**Table of formation energy and volume per atom for crystals that contain arsenic**

The table below lists 10 crystals that contain arsenic with their formation energy and volume per atom, all calculated with rVV10 in VASP 6.6.1.

| crystal | structure | formation energy (eV/atom) | volume per atom (Å³) |
|---|---|---|---|
| Bi5AsTe3Se3 | P3m1 | -0.260 | 32.459 |
| Ca2Hg2SbAs | P4mm | -0.528 | 31.935 |
| Mg3Sb2As4 | P-43m | -0.113 | 29.347 |
| AsPTe3 | C2/m | 0.101 | 28.618 |
| Mg3Sb2As2P2 | P-42m | -0.109 | 27.832 |
| Mg3Sb2As2P2 | Cmm2 | -0.112 | 27.801 |
| In4As3N | P-43m | -0.018 | 26.143 |
| AlAs2P | P-3m1 | -0.044 | 23.146 |
| GaB3As2N2 | Pmm2 | 0.152 | 14.683 |
| AlB3As2N2 | Pmm2 | -0.025 | 14.467 |

The volume per atom and the formation energy tend to move in opposite directions in this table. An exception to this is AsPTe3 compared with AlAs2P. Its volume per atom is larger (28.618 Å³ against 23.146 Å³), and still its formation energy (0.101 eV/atom) is higher than that of AlAs2P (-0.044 eV/atom).

Keep in mind that these calculations say nothing about whether each crystal can be made. Some of them exist only on paper.